Results for point defects in crystals that contain tellurium: maximum atomic spin moment, change in volume per atom and distance to the site's neighbours

We calculated the maximum atomic spin moment, change in volume per atom and distance to the site's neighbours of 6 point defects in crystals that contain tellurium with rev-vdW-DF2, running VASP, and the values are set out in the table below.

```
crystal     crystal structure                      defect  max. spin moment of an atom (μB)  change in volume (%)  mean distance to neighbours (Å)
TiPtTe2Se2              P-3m1                    12.5% Br                              0.22                -0.246                           2.7101
VCoTe4                  P-6m2  Mo-doped, cell of 24 atoms                              0.55                -0.501                           2.7284
Mo2TeSe2S                P3m1                      25% Cl                              0.78                -0.336                           2.5923
VMoTe4                  P-6m2                    6.25% Sb                              0.83                -1.345                           2.7608
NbWTe2Se2               P-6m2  Cr-doped, cell of 24 atoms                              0.38                -0.674                           2.6550
MoTe2                     R3m                      25% Fe                              1.94                -1.104                           2.6515
```

The change in volume per atom ranged from -1.345 % for VMoTe4 with 6.25% Sb to -0.246 % for TiPtTe2Se2 with 12.5% Br. The maximum atomic spin moment and the change in volume per atom largely ran against each other: a larger maximum atomic spin moment usually came with a smaller change in volume per atom.

This did not hold for Mo2TeSe2S with 25% Cl and Cr-doped NbWTe2Se2. The maximum atomic spin moment of Mo2TeSe2S with 25% Cl was larger (0.78 μB against 0.38 μB), while its change in volume per atom was larger (-0.336 % against -0.674 %). The 3 crystals that contain selenium had a mean change in volume per atom of -0.419 %, the others one of -0.983 %.